The table below lists the density of states near the Fermi level and mean nearest-neighbour distance of 10 crystals that contain silicon. I calculate all values with PBE in CP2K.

```
crystal              DOS within 0.2 eV of the Fermi level (states/eV per atom)  mean nearest-neighbour distance (Å)
NbSi3Ge2C2 (Amm2)                                                        0.348                                2.055
CoPtSi4 (P4/mmm)                                                         0.215                                2.363
Ni2Pd2SiGe3 (Pm)                                                         0.333                                2.401
Ni3Pt3Si2Ge (I-4m2)                                                      0.337                                2.402
CoPd3Si2Ge2 (Pm)                                                         0.304                                2.415
TaSi4Ge5 (Cm)                                                            0.441                                2.430
Ir4SiGe (P-6m2)                                                          0.510                                2.535
MnRu2Si (Heusler)                                                        0.587                                2.568
NbSi (Cmmm)                                                              0.520                                2.602
SiSn (CsCl type)                                                         0.554                                3.042
```

Of all the crystals here, SiSn comes out with the largest mean nearest-neighbour distance (3.042 Å), while NbSi3Ge2C2 has the smallest (2.055 Å). As a rule, though not a strict one, a crystal with a higher density of states near the Fermi level also has a larger mean nearest-neighbour distance. NbSi3Ge2C2 and CoPd3Si2Ge2 go against this: NbSi3Ge2C2 has the higher density of states near the Fermi level (0.348 states/eV per atom against 0.304 states/eV per atom), yet its mean nearest-neighbour distance is smaller, 2.055 Å against 2.415 Å.